## Films with (10-10) faces: ionisation energy, band gap and electron affinity

For 9 films with (10-10) faces, ionisation energy, band gap and electron affinity were calculated with r2SCAN using the unnamed plane-wave code. The results are tabulated below.

```
crystal           crystal structure                    film  ionisation energy (eV)  band gap (eV)  electron affinity (eV)
GeC(10-10)                 wurtzite        16.9 Å, H-capped                     4.4            2.8                     1.6
SrNiO3(10-10)                P6_3mc                  13.9 Å                     4.5            1.6                     2.8
AlGaInAs3(10-10)                  –  7 Å, As at the surface                     5.1            1.3                     3.9
SiC(10-10)                 wurtzite         8.0 Å, H-capped                     5.2            3.4                     1.8
ZnS(10-10)                   P6_3mc                  11.1 Å                     5.3            1.5                     3.9
InP(10-10)                 wurtzite                   7.1 Å                     5.4            1.5                     3.9
BN(10-10)                  wurtzite                   4.4 Å                     5.9            5.0                     0.9
AlInO3(10-10)              P6_3/mmc                   5.6 Å                     6.2            2.1                     4.1
LiAgCl2(10-10)                 R-3m                   5.4 Å                     6.3            2.9                     3.4
```

The electron affinity and the band gap largely run against each other: a larger electron affinity usually comes with a smaller band gap. AlInO3(10-10) departs from this. Its electron affinity is larger than that of AlGaInAs3(10-10) (4.1 eV against 3.9 eV), yet its band gap is larger (2.1 eV against 1.3 eV). Averaged over the 3 crystals that contain indium, the electron affinity is 4.0 eV. For the rest it is 2.4 eV. The electron affinity ranges from 0.9 eV for BN(10-10) to 4.1 eV for AlInO3(10-10).